The table lists the minimum direct gaps of 11 crystals that contain strontium, calculated with PW91 in GPAW 26.7.0. The geometries used here were taken from earlier relaxations with PBEsol. The mean atomic mass was not calculated but followed directly from the formula of each crystal.

```
crystal      structure  minimum direct gap (eV)  mean atomic mass (u)
SrHfTa2O8           Cm                    3.550                    63
Sr4ZrTi3O12       Pmmm                    2.193                    39
SrTi2SnO6         P4mm                    2.181                    40
Ba2SrZr3O9        Cmmm                    3.492                    52
BaSrO2          P4/mmm                    2.228                    64
SrSnO3            Imma                    2.008                    51
Ba2SrSn3O9        Cmmm                    1.261                    57
Sr2HfTiO6         Amm2                    2.990                    50
SrTi2PbO6         P4mm                    2.433                    49
SrSnO2          P2_1/m                    1.984                    60
BaSr3F8           C2/m                    7.004                    46
```

The minimum direct gap ranged from 1.261 eV for Ba2SrSn3O9 to 7.004 eV for BaSr3F8. No clear relation between the minimum direct gap and the mean atomic mass was found in this table. The mean minimum direct gap was 1.859 eV among the 4 crystals that contain tin and 3.413 eV among those that did not.